### Computed volumes per atom across crystals that contain zinc

For 9 crystals that contain zinc, we calculated volumes per atom with PBEsol, using GPAW 26.7.0. The results are given in the following table. The mean atomic mass listed in the table is not a calculated result. It follows directly from the chemical formula.

| crystal | structure | volume per atom (Å³) | mean atomic mass (u) |
|---|---|---|---|
| ZnTeO4 | F-43m | 25.994 | 42.8 |
| ZnSe | P6_3mc | 22.319 | 72.2 |
| ZnCuTeS | R3m | 21.553 | 72.1 |
| LuZn | CsCl type | 20.188 | 120.2 |
| Zr6ZnPt | Pm-3 | 19.662 | 101.0 |
| Zn3Cd3SeS5 | Pmm2 | 18.179 | 64.4 |
| ZnPb2N2 | I4/mmm | 17.797 | 101.6 |
| HfZnO3 | R32 | 11.582 | 58.4 |
| CaZnC2O6 | R-3 | 10.655 | 22.5 |

The volume per atom does not follow the mean atomic mass in any evident way for this set of crystals. At the upper end of the volume per atom column stands ZnTeO4 with 25.994 Å³. At the lower end stands CaZnC2O6 with 10.655 Å³. Calculations of this kind do not show whether all of these crystals can be made, and some of them exist only on paper.